### A table of density and lattice parameter a for crystals of space group P3m1 that contain arsenic

For 10 crystals of space group P3m1 that contain arsenic I computed the density and lattice parameter a with optB86b-vdW in VASP. The table gives the results. The mean atomic mass is taken from the formula and is not an output of the calculations.

| crystal | density (g/cm³) | a (Å) | mean atomic mass (u) |
|---|---|---|---|
| B3BiAs2 | 6.74 | 3.5626 | 65.2 |
| Ga3AlAs4 | 4.79 | 4.0231 | 67.0 |
| B3As2N | 4.79 | 3.1858 | 32.7 |
| GaIn2Sb2As | 5.47 | 4.4515 | 103.0 |
| In6SbAs3P2 | 5.24 | 4.3274 | 91.4 |
| Al6SbAs3P2 | 3.38 | 4.0267 | 47.5 |
| B3SbAs2 | 5.47 | 3.5150 | 50.7 |
| Ga6SbAs3P2 | 4.92 | 4.0175 | 68.9 |
| Cd2AsCl | 4.72 | 4.4794 | 83.8 |
| GaIn2AsP2 | 4.82 | 4.1368 | 72.7 |

- Most crystals with a larger lattice parameter a also have a higher mean atomic mass.
- Compared with B3BiAs2, Al6SbAs3P2 has a larger lattice parameter a (4.0267 Å against 3.5626 Å) and still a mean atomic mass that is lower (47.5 u against 65.2 u).
- Of all entries, Cd2AsCl shows the largest lattice parameter a, at 4.4794 Å, while the smallest lattice parameter a belongs to B3As2N, at 3.1858 Å.
- The mean lattice parameter a is 3.4211 Å for the 3 crystals that contain boron and 4.2089 Å for the remaining ones.
- I find no consistent direction for the lattice parameter a along Al6SbAs3P2 4.0267 Å, Ga6SbAs3P2 4.0175 Å, In6SbAs3P2 4.3274 Å, a series in which one element moves down its group.